For 12 crystals that contain oxygen, the onset of strong absorption, minimum direct gap, effective electron mass and effective hole mass were calculated with PBEsol using GPAW 26.7.0. The results are collected in the following table.

```
crystal    structure  onset of absorption above 10 per μm (eV)  minimum direct gap (eV)  electron mass (mₑ)  hole mass (mₑ)
LuYO3           Pnma                                      5.09                      4.2               0.442            0.96
LaLuO3          Pnma                                      4.53                      4.2               1.925            1.10
TaNbIn2O8         P2                                      3.87                      3.5               1.168            1.95
Ta2ZnO6     P4_2/mnm                                      3.49                      2.8               0.915            1.87
TiO2        I4_1/amd                                      3.06                      2.4               0.567            1.41
SiPb6O8        F-43m                                      2.98                      2.3               0.433            2.03
Mg4ZnCdO6      P-3m1                                      3.80                      2.2               0.364            1.23
SrBi2O6        P-31m                                      2.58                      1.7               0.379            3.67
Ta2MoO8         Cmm2                                      2.47                      1.6               0.637            2.39
Bi2TeO6         Cmce                                      2.58                      1.3               0.455            2.50
Mg4ZnHgO6      P-3m1                                      2.30                      1.2               0.396            1.20
LaTaSn2O6      Fm-3m                                      2.52                      1.2               0.256            0.44
```

- The onset of strong absorption ranges from 2.30 eV for Mg4ZnHgO6 to 5.09 eV for LuYO3.
- There is a general tendency for the onset of strong absorption to be higher in crystals with a larger minimum direct gap.
- One departure from the trend concerns TiO2 and Mg4ZnCdO6. With a minimum direct gap of 2.4 eV, TiO2 lies above Mg4ZnCdO6 at 2.2 eV, but its onset of strong absorption, 3.06 eV, is lower than that of Mg4ZnCdO6, 3.80 eV.